Worked example: volume per atom, elastic constant C13, elastic constant C33 and elastic constant C44 of crystals of three elements

For this exercise we calculated the volume per atom, elastic constant C13, elastic constant C33 and elastic constant C44 of 11 crystals of three elements with MACE-MPA-0, using MACE, and collected the results in the table.

| crystal | volume per atom (Å³) | C13 (GPa) | C33 (GPa) | C44 (GPa) |
|---|---|---|---|---|
| HfMo2N3 (P-6m2) | 10.725 | 225 | 648.6 | 148.6 |
| TiNbN2 (P321) | 10.965 | 168 | 525.4 | 94.2 |
| Nb2Co3Pt3 (P-4m2) | 14.208 | 193 | 388.3 | 133.8 |
| TaCo3Ru2 (P3m1) | 13.188 | 133 | 353.1 | 52.4 |
| Al2CuB6 (R-3m) | 8.336 | 91 | 336.4 | 15.9 |
| Ni2PdSi3 (P4mm) | 12.425 | 115 | 329.2 | 75.6 |
| CoNi9Pt2 (P4/mmm) | 11.813 | 177 | 301.0 | 128.7 |
| Al3Cu3Ir2 (P-6m2) | 14.780 | 77 | 278.4 | 28.7 |
| Ge2Sn5C3 (R3m) | 21.212 | 40 | 85.4 | 5.8 |
| TbSnAs (P-6m2) | 24.742 | 32 | 74.3 | 16.6 |
| MgHg2Te3 (P3m1) | 36.275 | 21 | 60.2 | 11.2 |

Crystals with a higher elastic constant C33 mostly have a smaller volume per atom, although this is a tendency rather than a strict rule. Compare Nb2Co3Pt3 with CoNi9Pt2. Although Nb2Co3Pt3 has the higher elastic constant C33 of the two (388.3 GPa against 301.0 GPa), its volume per atom of 14.208 Å³ is larger than the 11.813 Å³ of CoNi9Pt2. The volume per atom ranges from 8.336 Å³ for Al2CuB6 to 36.275 Å³ for MgHg2Te3.